# Computed density, formation energy and band gap of crystals that contain germanium

We calculated the density, formation energy and band gap of 9 crystals that contain germanium with r2SCAN+D3(BJ) in the unnamed code. The table gives the values.

| crystal | structure | density (g/cm³) | formation energy (eV/atom) | band gap (eV) |
|---|---|---|---|---|
| SiGe3O8 | P3m1 | 2.640 | -1.9523 | 4.4 |
| Zn2SiGeP4 | I-4 | 3.860 | -0.3409 | 1.4 |
| MgSi2GeO7 | C2 | 3.934 | -2.7100 | 5.1 |
| TiGeO4 | Cmmm | 5.204 | -2.5959 | 1.7 |
| SiGeO4 | Cmmm | 5.384 | -2.3828 | 4.2 |
| TiNbSi3Ge | C2 | 5.705 | -0.5313 | 0.0 |
| ZrGeO4 | Cmmm | 5.711 | -2.6954 | 2.0 |
| HfGeO4 | Cmmm | 8.011 | -2.7484 | 2.3 |
| WSiGe | Cmme | 11.222 | -0.1281 | 0.0 |

The highest formation energy in the table was found for WSiGe (-0.1281 eV/atom), the lowest formation energy for HfGeO4 (-2.7484 eV/atom). Crystals with a higher formation energy mostly had a smaller band gap. The tendency did not hold for SiGe3O8 and ZrGeO4. Although the formation energy of SiGe3O8 was higher (-1.9523 eV/atom, compared with -2.6954 eV/atom), its band gap came out larger (4.4 eV, compared with 2.0 eV). Along the series TiGeO4 -2.5959 eV/atom, ZrGeO4 -2.6954 eV/atom, HfGeO4 -2.7484 eV/atom, in which one element moved down its group while the rest stayed the same, every step lowered the formation energy.